### Calculated work function, density of states near the Fermi level and maximum atomic spin moment of films that contain tin

Below are 9 films that contain tin. For each, the work function, density of states near the Fermi level and maximum atomic spin moment were calculated. The calculations used LDA in CP2K. The structures used here come from an earlier relaxation with PBEsol.

```json
[
  {"crystal": "Fe5Ge3Sn2(10-10)", "crystal structure": "–", "film": "7 Å, Sn at the surface", "work function (eV)": 4.5, "DOS within 0.2 eV of the Fermi level (states/eV per atom)": 0.8, "max. spin moment of an atom (μB)": 2.319},
  {"crystal": "Mn5Al3Co10Sn2(110)", "crystal structure": "–", "film": "10 Å, Sn at the surface", "work function (eV)": 4.7, "DOS within 0.2 eV of the Fermi level (states/eV per atom)": 0.9, "max. spin moment of an atom (μB)": 3.209},
  {"crystal": "MnNi2Sn(110)", "crystal structure": "Heusler", "film": "8.4 Å", "work function (eV)": 4.5, "DOS within 0.2 eV of the Fermi level (states/eV per atom)": 0.6, "max. spin moment of an atom (μB)": 4.125},
  {"crystal": "FeSn(10-10)", "crystal structure": "P6/mmm", "film": "7.5 Å", "work function (eV)": 4.5, "DOS within 0.2 eV of the Fermi level (states/eV per atom)": 0.9, "max. spin moment of an atom (μB)": 2.434},
  {"crystal": "Mn3Sn(0001)", "crystal structure": "P6_3/mmc", "film": "4.2 Å", "work function (eV)": 4.4, "DOS within 0.2 eV of the Fermi level (states/eV per atom)": 1.2, "max. spin moment of an atom (μB)": 3.383},
  {"crystal": "VCo2Sn(110)", "crystal structure": "Heusler", "film": "4.2 Å", "work function (eV)": 4.9, "DOS within 0.2 eV of the Fermi level (states/eV per atom)": 1.3, "max. spin moment of an atom (μB)": 0.000},
  {"crystal": "TiCo2Sn(110)", "crystal structure": "Heusler", "film": "4.2 Å", "work function (eV)": 4.3, "DOS within 0.2 eV of the Fermi level (states/eV per atom)": 1.0, "max. spin moment of an atom (μB)": 0.000},
  {"crystal": "Mn2CuSn(100)", "crystal structure": "Ama2", "film": "6.4 Å", "work function (eV)": 4.6, "DOS within 0.2 eV of the Fermi level (states/eV per atom)": 0.8, "max. spin moment of an atom (μB)": 3.758},
  {"crystal": "CrSn2(0001)", "crystal structure": "P6_422", "film": "9.9 Å", "work function (eV)": 4.4, "DOS within 0.2 eV of the Fermi level (states/eV per atom)": 0.8, "max. spin moment of an atom (μB)": 3.863}
]
```

VCo2Sn(110) has the highest density of states near the Fermi level in the table, at 1.3 states/eV per atom. MnNi2Sn(110) has the lowest, at 0.6 states/eV per atom. Crystals with a higher density of states near the Fermi level mostly have a smaller maximum atomic spin moment. Mn3Sn(0001) is an exception. Its density of states near the Fermi level is higher than that of Fe5Ge3Sn2(10-10), 1.2 states/eV per atom against 0.8 states/eV per atom. Yet its maximum atomic spin moment is larger, 3.383 μB against 2.319 μB.